# Computed elastic constant C44, transverse speed of sound and volume per atom across crystals of space group P3m1 that contain selenium

We report the elastic constant C44, transverse speed of sound and volume per atom of 11 crystals of space group P3m1 that contain selenium, calculated at the PBEsol level with VASP 6.6.1.

| crystal | C44 (GPa) | transverse speed of sound (km/s) | volume per atom (Å³) |
|---|---|---|---|
| Zn2CdHgSe2S2 | 18 | 1.9 | 23.737 |
| ZnHg3Se2S2 | 15 | 1.5 | 25.568 |
| Cd2SeS | 14 | 1.7 | 26.484 |
| Mg3HgSeS3 | 14 | 2.0 | 24.140 |
| Mg3Se2S | 14 | 2.3 | 24.893 |
| Zn3CdSe4 | 19 | 2.1 | 23.832 |
| Zn2CdSe3 | 19 | 2.0 | 24.254 |
| Zn2Cd2TeSe3 | 16 | 1.8 | 26.674 |
| Cd2HgSe3 | 13 | 1.5 | 28.506 |
| MgCdTeSe | 11 | 1.7 | 30.515 |
| Hg6SeS5 | 13 | 1.4 | 26.083 |

Volumes per atom range from 23.737 Å³ for Zn2CdHgSe2S2 to 30.515 Å³ for MgCdTeSe. Where the elastic constant C44 is higher, the volume per atom is usually smaller. An exception is Zn2Cd2TeSe3, whose elastic constant C44 of 16 GPa exceeds that of Mg3HgSeS3 (14 GPa), yet whose volume per atom (26.674 Å³) is larger than that of Mg3HgSeS3 (24.140 Å³). On average, volume per atom is 24.813 Å³ for the 5 crystals that contain zinc and 26.770 Å³ for the rest.